Crystals of space group R3m: band gap and volume per atom

Calculated with r2SCAN in VASP, the band gap and volume per atom of 17 crystals of space group R3m are collected in the table below.

| crystal | band gap (eV) | volume per atom (Å³) |
|---|---|---|
| CdTe | 1.71 | 35.23 |
| PbTe | 1.10 | 34.92 |
| MgZnTe2 | 1.86 | 31.15 |
| CsH | 3.17 | 27.84 |
| CdGeAs2 | 0.00 | 25.99 |
| Ga2SbAs | 0.00 | 25.81 |
| Si3Sn | 0.40 | 23.49 |
| CsMgBiO3 | 3.36 | 23.43 |
| ZnSe | 1.85 | 22.77 |
| Ga2AsP | 1.44 | 21.47 |
| Si3Ge | 0.84 | 20.70 |
| AlBAs2 | 0.87 | 18.29 |
| B2BiAs | 0.47 | 17.06 |
| TiAl3 | 0.00 | 15.47 |
| AlN | 2.99 | 10.42 |
| BN | 4.84 | 9.25 |
| SiC3 | 1.88 | 8.10 |

The volume per atom gives no clear indication of the band gap here.